Using SevenNet-l3i5 as implemented in SevenNet 0.13.0, we obtain the elastic constant C13, Debye temperature, elastic constant C12 and elastic constant C11 of 11 crystals that contain bismuth, shown in the table.

```json
[
  {"crystal": "Tl3BiSe3", "structure": "R3m", "C13 (GPa)": 9, "elastic Debye temperature (K)": 69.53, "C12 (GPa)": 8.03, "C11 (GPa)": 18},
  {"crystal": "GaInBi2", "structure": "P4_2/nmc", "C13 (GPa)": 25, "elastic Debye temperature (K)": 67.02, "C12 (GPa)": 24.03, "C11 (GPa)": 35},
  {"crystal": "SnPbBi2O6", "structure": "R-3", "C13 (GPa)": 28, "elastic Debye temperature (K)": 242.90, "C12 (GPa)": 66.83, "C11 (GPa)": 115},
  {"crystal": "CaSnBi2O6", "structure": "R-3", "C13 (GPa)": 30, "elastic Debye temperature (K)": 318.49, "C12 (GPa)": 66.19, "C11 (GPa)": 146},
  {"crystal": "RbBiO2", "structure": "R-3m", "C13 (GPa)": 36, "elastic Debye temperature (K)": 260.48, "C12 (GPa)": 45.34, "C11 (GPa)": 124},
  {"crystal": "Ag3Bi2SbSe6", "structure": "P-3m1", "C13 (GPa)": 46, "elastic Debye temperature (K)": 164.87, "C12 (GPa)": 48.37, "C11 (GPa)": 83},
  {"crystal": "Ba2NbBiO6", "structure": "P4/mmm", "C13 (GPa)": 49, "elastic Debye temperature (K)": 373.43, "C12 (GPa)": 51.22, "C11 (GPa)": 229},
  {"crystal": "LiHfTiBiO6", "structure": "R3", "C13 (GPa)": 55, "elastic Debye temperature (K)": 360.38, "C12 (GPa)": 91.24, "C11 (GPa)": 196},
  {"crystal": "MnNiBi2", "structure": "P-3m1", "C13 (GPa)": 65, "elastic Debye temperature (K)": 196.25, "C12 (GPa)": 55.57, "C11 (GPa)": 96},
  {"crystal": "Pd3Bi2O2", "structure": "R-3m", "C13 (GPa)": 68, "elastic Debye temperature (K)": 189.44, "C12 (GPa)": 84.21, "C11 (GPa)": 117},
  {"crystal": "CuBi2O6", "structure": "P4_2/mnm", "C13 (GPa)": 102, "elastic Debye temperature (K)": 276.34, "C12 (GPa)": 100.71, "C11 (GPa)": 134}
]
```

Crystals with a higher elastic constant C11 tend to have a higher Debye temperature as well, although the trend is not strict. The tendency does not hold for GaInBi2 and Tl3BiSe3. With an elastic constant C11 of 35 GPa, GaInBi2 exceeds Tl3BiSe3 (18 GPa) in this respect, but its Debye temperature of 67.02 K is lower than that of Tl3BiSe3, which is 69.53 K. The highest Debye temperature belongs to Ba2NbBiO6, with 373.43 K. At the other end, the Debye temperature of GaInBi2 is lowest, with 67.02 K. Separating the 7 crystals that contain oxygen from the rest gives mean values of Debye temperature of 288.78 K and 124.42 K, respectively.